### Minimum direct gaps of crystals of space group P-42_1m

For 10 crystals of space group P-42_1m, the minimum direct gaps were calculated at the r2SCAN level using VASP. The results are collected in the following table. Structural relaxation was carried out separately, with PBE, prior to these calculations. The mean atomic mass is not a result of the calculations. It follows directly from the chemical formula.

| crystal | minimum direct gap (eV) | mean atomic mass (u) |
|---|---|---|
| GeSnO4 | 1.3 | 42.56 |
| HfGeO4 | 2.9 | 52.52 |
| HfSiO4 | 3.7 | 45.10 |
| TiGeO4 | 1.9 | 30.75 |
| VIrO4 | 0.3 | 51.19 |
| AlGaTeO6 | 1.9 | 35.59 |
| WO3 | 1.5 | 57.96 |
| HfSnO4 | 2.9 | 60.20 |
| ZrSiO4 | 3.2 | 30.55 |
| TiSiO4 | 2.0 | 23.32 |

No clear trend connects the minimum direct gap with the mean atomic mass for these crystals. The minimum direct gap ranges from 0.3 eV for VIrO4 to 3.7 eV for HfSiO4. The mean minimum direct gap is 3.2 eV over the 3 crystals that contain hafnium and 1.7 eV over the rest.